This table contains density of states near the Fermi level and work function of 16 films with (110) faces, computed at the PBEsol level with VASP. Structural relaxation had been carried out separately, with PBE, prior to these calculations.

| crystal | crystal structure | film | DOS within 0.2 eV of the Fermi level (states/eV per atom) | work function (eV) |
|---|---|---|---|---|
| TiAl(110) | P4/mmm | 4.0 Å | 2.2 | 3.97 |
| Nb(110) | – | 9 Å, Nb at the surface | 1.3 | 4.62 |
| TiZn2Cu(110) | – | 8 Å, Ti at the surface | 1.1 | 4.64 |
| Fe3Ni2(110) | I4/mmm | 7.1 Å | 1.1 | 4.59 |
| Mo(110) | – | 9 Å, Mo at the surface | 1.0 | 4.71 |
| YVSi2(110) | Pmc2_1 | 9.2 Å | 0.9 | 3.98 |
| TaWMo2(110) | Heusler | 9.1 Å | 0.7 | 4.68 |
| WSi2(110) | I4/mmm | 6.9 Å | 0.7 | 4.42 |
| Ti2Al3Ru5(110) | – | 11 Å, Ti at the surface | 0.7 | 4.81 |
| TiNiCu(110) | I4mm | 11.1 Å | 0.7 | 4.62 |
| NiPdSi(110) | half-Heusler | 7.8 Å | 0.6 | 4.87 |
| LiGa2Ru(110) | Heusler | 4.3 Å | 0.6 | 3.89 |
| LiInCdNi(110) | F-43m | 6.8 Å | 0.5 | 4.08 |
| Zn2NiCu(110) | – | 8 Å, Ni at the surface | 0.5 | 4.77 |
| CoNi2AuSi4(110) | – | 9 Å, Au at the surface | 0.3 | 4.88 |
| Ti2CN(110) | P4/mmm | 8.6 Å | 0.3 | 3.62 |

Of the listed crystals, CoNi2AuSi4(110) has the largest work function, at 4.88 eV, and Ti2CN(110) the smallest, at 3.62 eV. Within this set, the work function and the density of states near the Fermi level vary without a clear connection. Values of density of states near the Fermi level of 2.2 states/eV per atom for TiAl(110) and 0.9 states/eV per atom for YVSi2(110) are found, despite nearly equal values of work function of 3.97 eV and 3.98 eV.